Films that contain silicon: surface energy and mean nearest-neighbour distance

I calculated the surface energy and mean nearest-neighbour distance of 12 films that contain silicon with MACE-MPA-0 in MACE 0.3.16, and the table below lists the results.

\begin{tabular}{lrrrr}
\hline
crystal & crystal structure & film & surface energy (J/m²) & mean nearest-neighbour distance (Å) \\
\hline
SiO2(001) & P4\_12\_12 & 7.0 Å & 1.91 & 1.5915 \\
SiGe2C3(010) & Cm & 8.0 Å & 0.92 & 1.7261 \\
CdSiN2(11-20) & R3m & 9.5 Å & 0.32 & 1.8411 \\
Si3GeC2(100) & Imm2 & 8.0 Å & 1.30 & 1.9666 \\
SiPbC2(11-20) & P3m1 & 8.5 Å & 0.61 & 2.0088 \\
NiSi(001) & Pnma & 11.0 Å & 1.89 & 2.2860 \\
CoNi2Si6(11-20) & P-3m1 & 7.6 Å & 1.31 & 2.3043 \\
NbNiSi(101) & P4\_2/mmc & 9.9 Å & 1.52 & 2.3492 \\
NiRuSi2(100) & P2\_1 & 13.8 Å & 1.60 & 2.3668 \\
Ru2Si(001) & Pnma & 3.7 Å & 2.44 & 2.3727 \\
PtSi(110) & Pnma & 6.1 Å & 1.36 & 2.3890 \\
CaCu2Si2(100) & I4/mmm & 8.1 Å & 1.13 & 2.4977 \\
\hline
\end{tabular}

The mean nearest-neighbour distance does not follow the surface energy in any obvious way here.